Listed here are 16 crystals of two elements together with their formation energy, volume per atom, density of states near the Fermi level and density, each obtained from an AM05 calculation in SIESTA.

```
crystal     structure  formation energy (eV/atom)  volume per atom (Å³)  DOS within 0.2 eV of the Fermi level (states/eV per atom)  density (g/cm³)
Al3Pt2          P-3m1                     -0.9698                 15.95                                                        0.2            9.811
Ga3Pt2          P-3m1                     -0.6040                 16.40                                                        0.2           12.140
Cu3Ag      Cu3Au type                      0.0946                 12.69                                                        0.3            9.763
WO2            rutile                     -1.8938                 10.99                                                        0.3           10.871
SnAs        rock salt                     -0.0915                 23.96                                                        0.3            6.709
HgS         rock salt                     -0.2161                 20.42                                                        0.4            9.461
Mo5As4           I4/m                     -0.2778                 16.63                                                        0.5            8.647
Sn3Sb           I-42d                      0.0049                 27.80                                                        0.5            7.137
ZrAg           P4/nmm                     -0.1475                 19.35                                                        0.5            8.541
WSi2         fluorite                      0.4954                 16.50                                                        0.8            8.053
LiPt7           Fm-3m                     -0.2342                 14.44                                                        1.1           19.734
Al2W     antifluorite                      0.8205                 18.48                                                        1.1            7.123
AgRu             R-3m                      0.5568                 14.84                                                        1.3           11.691
Ni2Pt           P-3m1                      0.0284                 12.19                                                        1.6           14.188
Sc2Pb        P6_3/mmc                     -0.3982                 23.01                                                        1.6            7.147
FeNi        CsCl type                      0.1009                 11.04                                                        1.6            8.612
```

Sn3Sb shows the largest volume per atom in the table (27.80 Å³), while the smallest belongs to WO2 (10.99 Å³). Crystals with a higher density mostly have a smaller volume per atom. For Ga3Pt2 (density 12.140 g/cm³, volume per atom 16.40 Å³) and FeNi (density 8.612 g/cm³, volume per atom 11.04 Å³), the tendency fails: the higher density belongs to Ga3Pt2, yet its volume per atom is larger. Density is the mean atomic mass divided by the volume per atom. For Ga3Pt2 the mean atomic mass is 120 u, and for FeNi it is 57 u. The heavier atoms of Ga3Pt2 make it the denser crystal even though each atom takes up more room. Although their densities are close (8.541 g/cm³ for ZrAg, 8.612 g/cm³ for FeNi), the volumes per atom of ZrAg and FeNi differ clearly: 19.35 Å³ against 11.04 Å³.